For 16 crystals of three elements, we collect here the volume per atom and maximum atomic spin moment as calculated with PBE using VASP. The mean atomic mass in the table requires no calculation, since it follows from the formula.

| crystal | structure | volume per atom (Å³) | max. spin moment of an atom (μB) | mean atomic mass (u) |
|---|---|---|---|---|
| Nb3Ni4B7 | Cmcm | 9.46 | 0.00 | 42.08 |
| Lu2Ni21B6 | Fm-3m | 10.30 | 0.00 | 56.81 |
| TiVO4 | Pc | 10.44 | 0.96 | 27.13 |
| V3Al2C | P4_132 | 12.38 | 0.00 | 36.47 |
| Fe3Ni4Hg | Pmmm | 12.48 | 2.81 | 75.36 |
| ScNi2Cu4 | Pnma | 13.24 | 0.00 | 59.50 |
| Fe2CoAs3 | Pm | 13.41 | 0.99 | 65.90 |
| Al9Co3Si | P6_3/mmc | 13.81 | 0.00 | 34.44 |
| Hf4Ni4Si7 | I4/mmm | 14.12 | 0.00 | 76.36 |
| Ta4Ni2C | Fd-3m | 14.21 | 0.00 | 121.89 |
| YCr2Ni3 | P6/mmm | 14.72 | 2.55 | 61.50 |
| HfCoAs | Pnma | 14.93 | 0.00 | 104.12 |
| La6Mn23C | Fm-3m | 15.35 | 2.82 | 70.30 |
| Nb4CoP | P4/mcc | 15.85 | 0.00 | 76.92 |
| Y3Ga9Fe2 | C2/m | 17.69 | 1.73 | 71.85 |
| Y3VAu5 | R-3 | 21.34 | 2.20 | 144.72 |

Broadly, crystals with a higher mean atomic mass also tend to have a larger volume per atom. Still, there are departures from the trend, such as Ta4Ni2C and Y3Ga9Fe2. Here Ta4Ni2C has the higher mean atomic mass, at 121.89 u against 71.85 u, while its volume per atom is smaller, at 14.21 Å³ against 17.69 Å³. On average, the volume per atom comes to 17.92 Å³ for the 3 crystals that contain yttrium and to 13.08 Å³ for the others.